Calculations with PBEsol in CP2K give the band gaps of the 9 crystals that contain aluminium shown in the table. All structures had been relaxed with PBE before these calculations were made. The mean atomic mass follows from the formula alone and is not computed.

```
crystal	structure	band gap (eV)	mean atomic mass (u)
NbAl2Ni	Heusler	0.000	51
Ta3AlC2	P6_3/mmc	0.000	99
Al3CoNiPt	C2/m	0.000	66
GaAlAs2	P3m1	0.445	62
GaAlAs2	Pmc2_1	0.704	62
Al3In3As2P4	Cm	1.072	58
ScAl2GaN4	P2/m	1.295	28
YSc2Al2InN6	C2	1.418	36
La2ScAlO6	P4/mmm	2.678	45
```

The 3 crystals that contain scandium have a mean band gap of 1.797 eV. The others have a mean of 0.370 eV. In general, the larger the band gap, the lower the mean atomic mass, although the trend is not strict. The trend does not hold for every pair. GaAlAs2 (Pmc2_1) has the larger band gap (0.704 eV against 0.000 eV), yet its mean atomic mass is higher than that of NbAl2Ni (62 u against 51 u). Calculations with PBEsol usually yield band gaps that are smaller than measured.